# Maximum atomic spin moments of crystals that contain oxygen

This table gives calculated maximum atomic spin moments of 12 crystals that contain oxygen. The calculations were done with LDA in SIESTA 5.4.2. The crystal structures had been relaxed with PBE before these calculations. Mean atomic masses are taken from the formulas, not from the calculations.

```
crystal    structure  mean atomic mass (u)  max. spin moment of an atom (μB)
RuPbO3          Imma                    71                               0.6
ZrRuPb2O6        R3m                    70                               1.3
IrMo3O8          R-3                    51                               1.0
ZrFe2PbO6         R3                    51                               3.6
CuAgO4          Imma                    39                               0.0
TiV2WO8           Pm                    38                               1.5
CsCr2O6        Fd-3m                    37                               0.3
Cu2SeO5         C2/m                    36                               0.0
NbVO4           Pmma                    35                               1.4
Cu4SeSO10         Cm                    33                               0.2
FeSiO3          C2/c                    26                               3.6
Li2CrO3           Cc                    19                               1.9
```

The mean maximum atomic spin moment is 0.1 μB among the 3 crystals that contain copper and 1.7 μB among the others. The table shows no clear relation between maximum atomic spin moment and mean atomic mass.